We report the mean nearest-neighbour distance and surface energy of 17 films with (110) faces. Each value was calculated with MACE-MPA-0+D3(BJ), as implemented in MACE.

| crystal | crystal structure | film | mean nearest-neighbour distance (Å) | surface energy (J/m²) |
|---|---|---|---|---|
| CdTe(110) | zinc blende | 7.0 Å | 2.798 | 0.3 |
| NbAlFe2(110) | Heusler | 6.3 Å | 2.492 | 2.7 |
| MgSiN2(110) | I-42d | 6.5 Å | 1.780 | 2.7 |
| Na2LiGaAs2(110) | Cmce | 9.2 Å | 2.656 | 0.8 |
| Ga2GeS(110) | I-42d | 15.8 Å | 2.396 | 0.7 |
| SiGeO4(110) | I4_1md | 6.5 Å | 1.775 | 1.4 |
| Ta2O5(110) | C2/c | 9.1 Å | 1.901 | 1.2 |
| ZnS(110) | zinc blende | 9.6 Å | 2.298 | 0.7 |
| Cs2Pt3Se2S2(110) | Fmm2 | 11.2 Å | 2.619 | 1.0 |
| SrCaPCl(110) | P4/mmm | 12.1 Å | 2.866 | 0.5 |
| InAgS2(110) | I-42d | 4.1 Å | 2.439 | 0.5 |
| CdSe(110) | zinc blende | 11.0 Å | 2.627 | 0.4 |
| ZnSe(110) | zinc blende | 15.9 Å | 2.433 | 0.6 |
| HfO2(110) | I4_1/amd | 4.2 Å | 1.968 | 2.0 |
| AlN(110) | zinc blende | 10.9 Å | 1.863 | 2.6 |
| MgSe(110) | zinc blende | 10.5 Å | 2.528 | 0.7 |
| HfC(110) | zinc blende | 7.1 Å | 2.096 | 2.3 |

A larger mean nearest-neighbour distance is, in most cases, accompanied by a lower surface energy. NbAlFe2(110) departs from this trend. Its mean nearest-neighbour distance is larger than that of Ta2O5(110) (2.492 Å against 1.901 Å), yet its surface energy is higher (2.7 J/m² against 1.2 J/m²). SrCaPCl(110) has the largest mean nearest-neighbour distance in the table, and SiGeO4(110) has the smallest mean nearest-neighbour distance.